### Computed maximum atomic spin moment, elastic constant C44 and shear modulus for crystals that contain iron

This table gives calculated values, not measured ones: the maximum atomic spin moment, elastic constant C44 and shear modulus of 19 crystals that contain iron, obtained with PBEsol in the unnamed plane-wave code.

| crystal | structure | max. spin moment of an atom (μB) | C44 (GPa) | shear modulus (GPa) |
|---|---|---|---|---|
| AlFe2Mo | Heusler | 0.4 | 122.5 | 72.0 |
| Fe2N3 | P-3m1 | 2.0 | 114.3 | 137.8 |
| AlFe7 | I4/mmm | 2.3 | 145.1 | 95.6 |
| FeCu3S4 | P-43m | 2.4 | 18.4 | 22.5 |
| Fe3Au | Cu3Au type | 2.5 | 122.0 | 79.7 |
| FeNi2 | I4/mmm | 2.5 | 146.0 | 101.0 |
| Fe3Ag | Cu3Au type | 2.5 | 110.3 | 62.3 |
| FeCu3 | Cu3Au type | 2.6 | 74.0 | 38.0 |
| Fe3Sn | Fm-3m | 2.6 | 112.7 | 49.9 |
| FeCu3Se4 | P-43m | 2.6 | 16.1 | 17.7 |
| Fe8Co3Ni | Pm-3m | 2.7 | 17.8 | 22.3 |
| Mn4FeCo3 | P4/mmm | 2.7 | 155.1 | 110.0 |
| Fe2IrSn | F-43m | 2.9 | 93.0 | 39.6 |
| VFeRu2 | Heusler | 2.9 | 132.6 | 108.5 |
| TaFeRu2 | Heusler | 3.2 | 126.5 | 110.2 |
| FePdPt2 | P4/mmm | 3.3 | 109.4 | 88.2 |
| Ba2Fe2Se2Cl2O | I4/mmm | 3.4 | 30.0 | 17.6 |
| MnFe2Pt5 | I4/mmm | 3.6 | 125.0 | 98.0 |
| MnFeF6 | R-3 | 3.6 | 19.8 | 24.6 |

Where the shear modulus is higher, the elastic constant C44 is mostly higher too. Fe2N3 departs from this tendency: its shear modulus is higher than that of AlFe7 (137.8 GPa against 95.6 GPa), yet its elastic constant C44 is lower (114.3 GPa against 145.1 GPa). A further exception is TaFeRu2. Compared with FeNi2, it shows a higher shear modulus (110.2 GPa versus 101.0 GPa) but an elastic constant C44 that is lower (126.5 GPa versus 146.0 GPa). Among the 3 crystals that contain copper, the mean shear modulus is 26.1 GPa, against 76.1 GPa for all other entries. The shear modulus ranges from 17.6 GPa for Ba2Fe2Se2Cl2O to 137.8 GPa for Fe2N3.